We calculated the mean nearest-neighbour distance and density of states near the Fermi level of 16 crystals that contain nitrogen with PBE. The calculations used VASP. The table gives the results.

```
crystal       structure  mean nearest-neighbour distance (Å)  DOS within 0.2 eV of the Fermi level (states/eV per atom)
In3P2N             Immm                                2.531                                                       0.28
Hf2CN              Pmmn                                2.275                                                       0.19
ZrHfN2           P4/nmm                                2.259                                                       0.31
HfNb4N5          I4/mmm                                2.205                                                       0.38
Nb3CN2             Immm                                2.187                                                       0.42
Mg3N             P6_322                                2.183                                                       0.42
KLiMoN2           P-4m2                                2.157                                                       0.17
TaNbN2             C2/m                                2.152                                                       0.36
Ti2CN             P-3m1                                2.147                                                       0.43
Mo2N           I4_1/amd                                2.096                                                       0.71
AlWN2          P6_3/mmc                                2.080                                                       0.31
VWN                 R3m                                2.074                                                       0.65
MoN         zinc blende                                2.013                                                       1.08
Al3Ga2AsN4          R3m                                1.980                                                       0.14
Si2GeSnN4           I-4                                1.939                                                       0.12
Co3N             P6_322                                1.872                                                       1.23
```

Co3N has the highest density of states near the Fermi level, 1.23 states/eV per atom. Si2GeSnN4 has the lowest density of states near the Fermi level, 0.12 states/eV per atom. No clear trend connects the mean nearest-neighbour distance with the density of states near the Fermi level in this set.